Here we look at 11 crystals of space group Fmm2 that contain sulfur. For each one, the table gives the bulk modulus, lattice parameter a and transverse speed of sound as calculated with PBEsol using the unnamed plane-wave code.

| crystal | bulk modulus (GPa) | a (Å) | transverse speed of sound (km/s) |
|---|---|---|---|
| Zn2AlAgS2O2 | 93.04 | 7.1598 | 2.266 |
| ZnAg2GeSe2S2 | 64.16 | 7.6043 | 1.906 |
| ZnCu2SnSe2S2 | 72.54 | 7.7529 | 2.294 |
| Cu2HgSiSe2S2 | 75.53 | 7.8385 | 2.139 |
| Zn2AlAgSe2S2 | 69.85 | 7.9104 | 2.325 |
| ZnCu2PbSe2S2 | 67.21 | 7.9176 | 1.916 |
| CdAg2GeSe2S2 | 60.75 | 7.9785 | 1.726 |
| CdCu2SnSe2S2 | 68.36 | 7.9998 | 2.070 |
| Ag2HgGeSe2S2 | 59.99 | 8.0115 | 1.606 |
| GaCd2AgSe2S2 | 60.29 | 8.2661 | 1.841 |
| Mg2ZnHgTe2S2 | 48.02 | 8.4699 | 1.839 |

Among these crystals, Mg2ZnHgTe2S2 has the largest lattice parameter a (8.4699 Å). The smallest value, 7.1598 Å, is found for Zn2AlAgS2O2. As a general pattern, the lattice parameter a tends to be smaller where the bulk modulus is higher. Some crystals may not follow it. Not every pair follows it. Compare Zn2AlAgSe2S2 and ZnAg2GeSe2S2: the bulk modulus of Zn2AlAgSe2S2 is 69.85 GPa, that of ZnAg2GeSe2S2 is 64.16 GPa, but for the lattice parameter a we find 7.9104 Å for Zn2AlAgSe2S2 and 7.6043 Å for ZnAg2GeSe2S2, so the lattice parameter a of Zn2AlAgSe2S2 is larger.